Crystals that contain manganese: calculated volume per atom, maximum atomic spin moment and density

Using GPAW 26.7.0 with PBE, volume per atom, maximum atomic spin moment and density were calculated for 13 crystals that contain manganese. The table gives the results.

```
crystal,structure,volume per atom (Å³),max. spin moment of an atom (μB),density (g/cm³)
ScMn6Ge2Sn4,P6/mmm,16.15,2.14,7.87
MnZnSeS,Cm,22.36,4.06,4.29
K6MnCl8,Fm-3m,32.51,4.37,1.95
Cs4MnCoS4,I222,33.29,4.07,3.86
Mn2CoSnO6,R3,10.80,3.96,5.90
Mn2ZnIn8Cu,P422,20.94,3.08,7.65
LiMnAs,P4/nmm,14.98,1.73,5.06
MnIr,P4/mmm,13.22,2.25,15.52
MnSnO3,R-3,12.40,4.34,5.94
Mn2Cu2SbAs,P2_1/m,16.02,3.47,7.49
MnCrTl2Cl6,P4/mmm,25.27,4.34,4.79
Mn2BiBr,P-6m2,24.99,3.94,6.63
MnGa2Mo,P2_1/m,14.66,2.53,8.22
```

At 15.52 g/cm³, the density of MnIr is the highest in the set, while K6MnCl8 sits at the bottom with 1.95 g/cm³. The maximum atomic spin moment mostly runs against the density here, with some exceptions. Compare Mn2ZnIn8Cu with LiMnAs. The density of Mn2ZnIn8Cu is 7.65 g/cm³, that of LiMnAs 5.06 g/cm³, and yet the maximum atomic spin moment of Mn2ZnIn8Cu (3.08 μB) is larger than that of LiMnAs (1.73 μB). Likewise for MnSnO3 against MnZnSeS: the density of MnSnO3 is higher, 5.94 g/cm³ against 4.29 g/cm³, yet its maximum atomic spin moment is larger, 4.34 μB against 4.06 μB.